The table below lists the elastic constant C33, volume per atom and elastic constant C13 of 6 crystals that contain mercury, all of which were calculated with PBE in GPAW 26.7.0.

| crystal | C33 (GPa) | volume per atom (Å³) | C13 (GPa) |
|---|---|---|---|
| Ag2Hg (P6/mmm) | 141 | 19.62 | 44 |
| ZnHgS2 (R3m) | 111 | 23.39 | 40 |
| CdHgSeS (P3m1) | 79 | 28.33 | 33 |
| ZnHgSe2 (P3m1) | 94 | 27.06 | 32 |
| Cd2HgTe3 (I-4m2) | 46 | 36.16 | 30 |
| Cd2HgTe3 (P3m1) | 58 | 36.15 | 22 |

The order of the crystals by volume per atom is precisely the reverse of their order by elastic constant C33 in this table. Of all the crystals in the table, Cd2HgTe3 (I-4m2) has the largest volume per atom at 36.16 Å³, while Ag2Hg has the smallest volume per atom at 19.62 Å³. The 3 crystals that contain cadmium have a mean volume per atom of 33.55 Å³, compared with 23.36 Å³ for the rest.